# Table of formation energy, density and volume per atom for a set of crystals of space group P-6m2 that contain carbon

This table brings together the formation energy, density and volume per atom of 12 crystals of space group P-6m2 that contain carbon. The numbers come from calculations with PBE in VASP. One column, the mean atomic mass, is simply worked out from the formula rather than calculated.

| crystal | formation energy (eV/atom) | mean atomic mass (u) | density (g/cm³) | volume per atom (Å³) |
|---|---|---|---|---|
| LuYIr6BC3 | -0.096 | 122 | 15.31 | 13.232 |
| Ta3NbC4 | -0.477 | 85 | 10.74 | 13.221 |
| Ta4AlInC2 | -0.480 | 111 | 12.21 | 15.120 |
| Nb4AlCdC2 | -0.483 | 67 | 7.23 | 15.367 |
| LuYIr6B3C | -0.488 | 122 | 15.08 | 13.411 |
| TiTa6SiC4 | -0.516 | 101 | 12.48 | 13.410 |
| ZrTa6SiC4 | -0.524 | 104 | 12.58 | 13.780 |
| HfTa6SiC4 | -0.525 | 112 | 13.52 | 13.721 |
| Nb6AlSiC4 | -0.613 | 55 | 6.89 | 13.264 |
| Ti6CrAlC4 | -0.657 | 35 | 4.58 | 12.514 |
| ZrHfC2 | -0.788 | 73 | 9.54 | 12.775 |
| Sc2CO | -1.791 | 29 | 3.45 | 14.200 |

There is no clear link between the volume per atom and the formation energy in these results.

With PBE, volumes are usually a bit larger than measured, so the densities here are likely a bit low.